# Calculated minimum direct gaps for crystals of space group Cm

This table holds calculated values of the minimum direct gaps for 16 crystals of space group Cm. The calculations were done in GPAW at the PW91 level. All structures had first been relaxed with PBEsol, and the calculations were then done on those structures. The mean atomic mass follows from the formula and does not depend on the calculations.

\begin{tabular}{lrr}
\hline
crystal & mean atomic mass (u) & minimum direct gap (eV) \\
\hline
ZrHfO4 & 55.62 & 4.772 \\
Al3InO6 & 29.18 & 3.361 \\
HfTiO4 & 48.39 & 3.251 \\
HfSnO4 & 60.20 & 2.965 \\
AlGa3O6 & 33.21 & 2.905 \\
In2SiGeO7 & 40.21 & 2.577 \\
Al2GaInO6 & 33.45 & 2.272 \\
AlIn3O6 & 46.74 & 1.794 \\
MgSiO3 & 20.08 & 1.735 \\
Ta2BiPSe4O4 & 81.81 & 1.525 \\
ZrHfW2N4O4 & 63.12 & 1.509 \\
Al5InAs6 & 58.27 & 1.506 \\
ZnCd3HgS5 & 76.35 & 0.822 \\
ZnCd3HgTe5 & 124.12 & 0.454 \\
Ta2BiPTe4O4 & 98.02 & 0.276 \\
GaInAsP & 72.61 & 0.187 \\
\hline
\end{tabular}

There is a general tendency for the minimum direct gap to be smaller in crystals whose mean atomic mass is higher. Not every pair follows this. Although ZrHfO4 has a higher mean atomic mass than MgSiO3 (55.62 u against 20.08 u), its minimum direct gap is larger (4.772 eV against 1.735 eV). If we separate out the 12 crystals that contain oxygen, their minimum direct gap averages 2.412 eV. For the rest, the average is 0.742 eV.